This entry collects calculated values of the minimum direct gap and lattice parameter a for 10 crystals of space group P3m1 that contain selenium. All calculations were carried out in VASP 6.6.1 at the revTPSS level.

```
crystal   minimum direct gap (eV)  a (Å)
MgZnSe2                      1.87  4.107
HgPbTeSe                     0.50  4.422
ZnPbTeSe                     1.22  4.114
Y2CdSe4                      0.77  4.727
Cd2SeS                       0.91  4.273
MgPbTeSe                     1.51  4.311
CdPbTeSe                     1.26  4.395
Cd2TeSe                      0.43  4.497
MgCdSeS                      1.88  4.215
MgCdSe2                      1.47  4.301
```

The minimum direct gap ranges from 0.43 eV for Cd2TeSe to 1.88 eV for MgCdSeS. The minimum direct gap and the lattice parameter a tend to move in opposite directions: where the minimum direct gap is larger, the lattice parameter a is mostly smaller. The tendency does not hold for MgPbTeSe and ZnPbTeSe. With a minimum direct gap of 1.51 eV, MgPbTeSe exceeds ZnPbTeSe (1.22 eV) in this respect, but its lattice parameter a of 4.311 Å is larger than that of ZnPbTeSe, which is 4.114 Å. A mean minimum direct gap of 1.68 eV is found for the 4 entries that contain magnesium, compared with 0.85 eV for the rest of the table. The series ZnPbTeSe 1.22 eV, CdPbTeSe 1.26 eV, HgPbTeSe 0.50 eV differs only in one element, taken from successive rows of the same group, but the minimum direct gap shows no monotonic trend along it.